## Formation energy, density and volume per atom in a set of crystals that contain niobium

Below are the formation energy, density and volume per atom of 17 crystals that contain niobium. They were calculated with MACE-MPA-0+D3(BJ). The program was MACE. The mean atomic mass is not a result of the calculations. It follows from the formula of each crystal.

```
crystal      structure  formation energy (eV/atom)  density (g/cm³)  mean atomic mass (u)  volume per atom (Å³)
YScTaNbO8           P2                      -3.337             6.02                    45                  12.3
K2TaNbO6            Pm                      -2.772             5.69                    45                  13.1
KNaTaNbO6        F-43m                      -2.740             5.61                    43                  12.8
KBaTiNbO6        F-43m                      -2.981             5.29                    41                  13.0
ScNbO4           P-4m2                      -3.103             5.25                    34                  10.6
Y3NbO7            Cmmm                      -3.470             5.21                    43                  13.7
Sr2LaNbO6        Fm-3m                      -3.083             5.21                    50                  16.0
TaNbV2Se10          Cm                      -0.363             5.15                    83                  26.8
NaLiNb2Se6          R3                      -0.727             5.04                    69                  22.7
NbCu3Se2S2        Cmm2                      -0.520             5.02                    63                  20.9
LiNbAlSbO6          Pm                      -2.421             4.58                    34                  12.5
LiNbO3             R-3                      -2.650             4.35                    30                  11.3
LiNbS3             R3c                      -0.999             3.54                    39                  18.4
NbPO5             Pnma                      -2.600             3.21                    29                  15.1
Mg4NbAlO8          I-4                      -2.828             3.20                    25                  12.8
Na2NbPO6           R32                      -2.081             3.12                    27                  14.1
Nb2BiSbCl16         C2                      -1.303             3.11                    54                  29.0
```

The formation energy ranges from -3.470 eV/atom for Y3NbO7 to -0.363 eV/atom for TaNbV2Se10. Crystals with a higher formation energy mostly have a larger volume per atom as well. LiNbAlSbO6 and Sr2LaNbO6 go against this tendency. The formation energy of LiNbAlSbO6 is higher, at -2.421 eV/atom against -3.083 eV/atom. Yet its volume per atom is smaller, at 12.5 Å³ against 16.0 Å³. Likewise, LiNbO3 has a higher formation energy than Y3NbO7, with -2.650 eV/atom against -3.470 eV/atom. Despite this, the volume per atom of LiNbO3 is smaller than that of Y3NbO7, with 11.3 Å³ against 13.7 Å³. Consider the 3 crystals that contain selenium. Their formation energy has a mean of -0.537 eV/atom. The other crystals have a mean formation energy of -2.598 eV/atom.